### Formation energy, mean nearest-neighbour distance, minimum optical phonon frequency and Young's modulus across a set of crystals that contain arsenic

None of the values in this table are measured. The formation energy, mean nearest-neighbour distance, minimum optical phonon frequency and Young's modulus of these 10 crystals that contain arsenic come from PBE calculations carried out in VASP.

```
crystal      structure  formation energy (eV/atom)  mean nearest-neighbour distance (Å)  min. optical phonon at Γ (cm⁻¹)  Young's modulus (GPa)
Al2BAs2P          Imm2                     -0.2344                                2.204                             89.3                 134.85
Al4SbAs3          Pmm2                     -0.3857                                2.510                             67.7                  91.45
Al3In2SbAs4        R3m                     -0.3018                                2.534                             33.3                  77.35
CaMgAsI           Pmm2                     -0.9156                                2.757                             39.4                  12.83
NaLaAsI         P4/mmm                     -1.2687                                3.083                             21.4                  55.56
Al2GaAs2P        I-4m2                     -0.4795                                2.440                             82.8                 106.33
Al2SbAs           P3m1                     -0.2812                                2.545                             55.8                  81.00
Ru2AsP          Pmc2_1                     -0.3940                                2.326                             94.7                 198.12
AlGa5As2P4        P3m1                     -0.2622                                2.375                             41.6                 109.06
B2AsN            P-4m2                      0.1083                                1.788                            310.3                 390.65
```

- The highest Young's modulus in the table belongs to B2AsN, at 390.65 GPa, and the lowest to CaMgAsI, at 12.83 GPa.
- As a rule, the crystals with a higher Young's modulus have a smaller mean nearest-neighbour distance, though the rule is not strict.
- NaLaAsI and CaMgAsI run against this: NaLaAsI has the higher Young's modulus (55.56 GPa against 12.83 GPa), yet its mean nearest-neighbour distance is larger (3.083 Å against 2.757 Å).